## Effective electron mass, electronic permittivity, band gap and birefringence across crystals of space group P6_222

For 8 crystals of space group P6_222, the table gives the effective electron mass, electronic permittivity, band gap and birefringence as calculated with PBEsol in VASP 6.6.1.

| crystal | electron mass (mₑ) | electronic relative permittivity | band gap (eV) | birefringence, extraordinary less ordinary index |
|---|---|---|---|---|
| TiO2 | 1.15 | 3.7 | 3.389 | 0.04 |
| SnO2 | 0.36 | 3.1 | 1.940 | 0.02 |
| CdF2 | 0.60 | 1.8 | 3.706 | 0.01 |
| SiO2 | 0.52 | 2.4 | 5.525 | 0.01 |
| ZnF2 | 0.60 | 1.8 | 4.144 | 0.01 |
| MgF2 | 0.69 | 1.5 | 6.513 | 0.00 |
| BeF2 | 0.67 | 1.8 | 8.123 | 0.00 |
| CO2 | 1.17 | 3.3 | 6.171 | 0.00 |

In most cases, a crystal with a higher birefringence has a smaller band gap. Not all crystals follow this. TiO2 has a higher birefringence than SnO2 (0.04 against 0.02) but a larger band gap (3.389 eV against 1.940 eV). The largest band gap belongs to BeF2 at 8.123 eV, the smallest band gap to SnO2 at 1.940 eV.